Calculated lattice parameter b, volume per atom and formation energy are given here for 6 crystals of space group Fmmm that contain platinum. The method is PBE, and the program is VASP. The column of mean atomic mass needs no calculation. The formula fixes it.

```
crystal	mean atomic mass (u)	b (Å)	volume per atom (Å³)	formation energy (eV/atom)
Ga2Pd3Pt3	130.49	7.861	15.19	-0.439
AlCuPt	95.20	7.844	16.09	-0.293
VPt2Si2Ge	94.98	5.747	17.24	-0.196
Fe2PdPt5	149.19	7.733	14.84	-0.163
FePd2Pt	115.94	7.630	14.71	-0.132
FePtB	87.25	7.307	11.08	-0.052
```

- Crystals with a larger lattice parameter b mostly have a lower formation energy. The rule has exceptions.
- One exception is FePd2Pt. Its lattice parameter b of 7.630 Å exceeds the 5.747 Å of VPt2Si2Ge. Its formation energy, -0.132 eV/atom, is nevertheless higher than the -0.196 eV/atom of VPt2Si2Ge.
- The lattice parameter b is largest for Ga2Pd3Pt3 (7.861 Å). It is smallest for VPt2Si2Ge (5.747 Å).
- Averaged over the 3 crystals that contain palladium, the lattice parameter b is 7.741 Å. Averaged over the others, it is 6.966 Å.